The following table gathers the ionisation energy and band gap of 12 films with (11-20) faces that contain oxygen. All values come from calculations with PBE, carried out in Quantum ESPRESSO 7.5.

```
crystal         crystal structure    film  ionisation energy (eV)  band gap (eV)
BaSrO2(11-20)                R-3m   7.6 Å                   2.946          1.688
LaCuSO(11-20)               P-6m2   6.0 Å                   3.632          1.710
La3LuO6(11-20)               P3m1   5.8 Å                   3.836          2.468
LiO(11-20)               P6_3/mmc   6.3 Å                   4.345          2.293
Y2O3(11-20)                 P-3m1   7.3 Å                   4.369          2.713
Y2SO2(11-20)                P-3m1   3.8 Å                   4.997          2.699
AlInO3(11-20)                 R3m   9.8 Å                   5.745          1.308
WO3(11-20)                 P6/mmm  12.4 Å                   6.211          0.182
Al2O3(11-20)                  R3m  10.6 Å                   6.691          3.291
ScGaO3(11-20)                 R3c  10.5 Å                   6.801          2.684
PbAs2O6(11-20)              P-31m   7.5 Å                   7.253          2.889
TeO3(11-20)                  R-3c  12.6 Å                   8.576          0.176
```

In the table, TeO3(11-20) has the highest ionisation energy and BaSrO2(11-20) the lowest, with values of 8.576 eV and 2.946 eV respectively. Setting the ionisation energy beside the band gap, we see no recognizable trend in the values of this table.